### Formation energy and band gap in crystals of space group Pmmn that contain chlorine, computed values

We ran PBEsol calculations in VASP for 8 crystals of space group Pmmn that contain chlorine. The table shows the resulting formation energy and band gap. The mean atomic mass is not a calculated result. It follows from the formula. Measured band gaps are usually larger than those from PBEsol. Keep in mind that some of these crystals exist only on paper. Calculations like these cannot tell whether all of them can be made.

```json
[
  {"crystal": "SnPbCl2O", "mean atomic mass (u)": 82.56, "formation energy (eV/atom)": -1.194, "band gap (eV)": 1.58},
  {"crystal": "LiAgCl2", "mean atomic mass (u)": 46.43, "formation energy (eV/atom)": -1.128, "band gap (eV)": 2.04},
  {"crystal": "NaAgCl2", "mean atomic mass (u)": 50.44, "formation energy (eV/atom)": -1.123, "band gap (eV)": 2.06},
  {"crystal": "CsAg2IBrCl", "mean atomic mass (u)": 98.48, "formation energy (eV/atom)": -0.903, "band gap (eV)": 2.12},
  {"crystal": "LiCuAsCl", "mean atomic mass (u)": 45.21, "formation energy (eV/atom)": -0.712, "band gap (eV)": 0.00},
  {"crystal": "LiAuAsCl", "mean atomic mass (u)": 78.57, "formation energy (eV/atom)": -0.712, "band gap (eV)": 0.00},
  {"crystal": "LiAgAsCl", "mean atomic mass (u)": 56.30, "formation energy (eV/atom)": -0.652, "band gap (eV)": 0.00},
  {"crystal": "CdSnSbCl", "mean atomic mass (u)": 97.08, "formation energy (eV/atom)": -0.286, "band gap (eV)": 0.00}
]
```

Of the crystals listed, 3 contain arsenic. Their band gap averages 0.00 eV, against 1.56 eV for the others. Crystals with a larger band gap tend to have a lower formation energy. Take CsAg2IBrCl and SnPbCl2O. The band gap of CsAg2IBrCl is larger (2.12 eV vs. 1.58 eV), but its formation energy is higher (-0.903 eV/atom vs. -1.194 eV/atom). This goes against the trend.